The elastic constant C13 and longitudinal speed of sound of crystals of space group P3m1

This table brings together 12 crystals of space group P3m1 and reports their elastic constant C13 and longitudinal speed of sound, which we compute with PET-MAD-S 1.6 in UPET 0.3.1.

| crystal | C13 (GPa) | longitudinal speed of sound (km/s) |
|---|---|---|
| Ti3Al2RuN2 | 94 | 7.4 |
| Al2InPN2 | 78 | 7.0 |
| YAl2InN4 | 104 | 6.6 |
| VW3CN3 | 188 | 6.2 |
| CuAgIrRu | 88 | 4.7 |
| GaInAsP | 32 | 4.7 |
| Al3Ga3Sb5P | 27 | 4.6 |
| Zn6Se5S | 36 | 4.5 |
| Zn2Cd2SeS3 | 42 | 4.4 |
| LuMgCuAs2 | 35 | 4.3 |
| CdHg2Se3 | 33 | 3.0 |
| GeSnPb2 | 25 | 2.9 |

At the top of the range in longitudinal speed of sound stands Ti3Al2RuN2 with 7.4 km/s. At the bottom stands GeSnPb2 with 2.9 km/s. Crystals with a higher longitudinal speed of sound tend to have a higher elastic constant C13 as well. GaInAsP and Zn2Cd2SeS3 run against this trend: GaInAsP has the higher longitudinal speed of sound (4.7 km/s against 4.4 km/s), yet its elastic constant C13 is lower, 32 GPa against 42 GPa. Averaged over the 4 crystals that contain nitrogen, the longitudinal speed of sound comes to 6.8 km/s, compared with 4.1 km/s for the rest.